A survey of Poisson's ratio and formation energy in crystals of space group R3 that contain oxygen

For 9 crystals of space group R3 that contain oxygen, we collect here the Poisson's ratio and formation energy as calculated with SevenNet-l3i5 using SevenNet 0.13.0.

<table>
<tr><th>crystal</th><th>Poisson's ratio</th><th>formation energy (eV/atom)</th></tr>
<tr><td>NaLiTaNbO6</td><td>0.27</td><td>-2.5478</td></tr>
<tr><td>LiHf2BiO6</td><td>0.28</td><td>-2.6999</td></tr>
<tr><td>La2LuScO6</td><td>0.29</td><td>-3.4382</td></tr>
<tr><td>LaLuYScO6</td><td>0.29</td><td>-3.4720</td></tr>
<tr><td>ScAlIn2O6</td><td>0.31</td><td>-2.3677</td></tr>
<tr><td>TiCd2SnO6</td><td>0.37</td><td>-1.8241</td></tr>
<tr><td>NaNb2AgO6</td><td>0.39</td><td>-2.0934</td></tr>
<tr><td>ScTiRuBiO6</td><td>0.40</td><td>-2.0199</td></tr>
<tr><td>AlBi3O6</td><td>0.42</td><td>-1.5480</td></tr>
</table>

Broadly, crystals with a higher Poisson's ratio also tend to have a higher formation energy. Still, there are departures from the trend, such as LaLuYScO6 and NaLiTaNbO6. Here LaLuYScO6 has the higher Poisson's ratio, at 0.29 against 0.27, while its formation energy is lower, at -3.4720 eV/atom against -2.5478 eV/atom. Of all entries, AlBi3O6 shows the highest formation energy, -1.5480 eV/atom, and LaLuYScO6 the lowest, -3.4720 eV/atom.